### Sheets that contain hafnium, energy above the bulk, mean nearest-neighbour distance and layer spacing from calculation

The energy above the bulk, mean nearest-neighbour distance and layer spacing of 8 sheets that contain hafnium were calculated with MACE-MPA-0+D3(BJ) in MACE 0.3.16 and are tabulated below.

| crystal | form | energy above the bulk (J/m²) | mean nearest-neighbour distance (Å) | layer spacing (Å) |
|---|---|---|---|---|
| Zr3HfSe8 | 2 layers | 0.44 | 2.6782 | 6.056 |
| HfSe2 | 3 layers | 0.49 | 2.6697 | 6.043 |
| HfSn2Se6 | 2 layers | 0.38 | 2.6948 | 5.966 |
| HfS2 | 5 layers | 0.37 | 2.5368 | 5.754 |
| ZrHf2TiS8 | 2 layers | 0.40 | 2.4943 | 5.700 |
| Zr2Hf3S10 | 2 layers | 0.39 | 2.5394 | 5.695 |
| ZrHf4S10 | 2 layers | 0.38 | 2.5362 | 5.675 |
| Hf2TiS6 | 2 layers | 0.40 | 2.4744 | 5.669 |

The mean nearest-neighbour distance ranges from 2.4744 Å for Hf2TiS6 to 2.6948 Å for HfSn2Se6. The layer spacing broadly follows the mean nearest-neighbour distance: crystals whose mean nearest-neighbour distance is larger mostly have a larger layer spacing. HfSn2Se6 departs from this: its mean nearest-neighbour distance is larger than that of Zr3HfSe8 (2.6948 Å against 2.6782 Å), yet its layer spacing is smaller (5.966 Å against 6.056 Å).